Crystals of two elements and their maximum atomic spin moments

The following table gathers calculated maximum atomic spin moments for 10 crystals of two elements. The calculations were performed in FLEUR at the revPBE level. Structural relaxation had been carried out in advance with PBE. Unlike the other columns, the mean atomic mass is fixed by the formula alone and was not calculated.

```
crystal,structure,mean atomic mass (u),max. spin moment of an atom (μB)
TiCu,P4/mmm,55.7,0.6
FePd,R-3m,81.1,3.0
NiAu,R-3m,127.8,0.5
CrN,rock salt,33.0,2.4
FeNi,P3m1,57.3,2.6
FePd,CsCl type,81.1,3.2
Fe3Pt,Cu3Au type,90.7,2.8
Co5Ru,P2/m,66.0,1.8
CoO,rock salt,37.5,2.6
Co2Ir,Immm,103.4,1.3
```

Within this table, the mean atomic mass and the maximum atomic spin moment show no clear relation to one another. No crystal in the table exceeds FePd (CsCl type) in maximum atomic spin moment (3.2 μB), and none falls below NiAu (0.5 μB).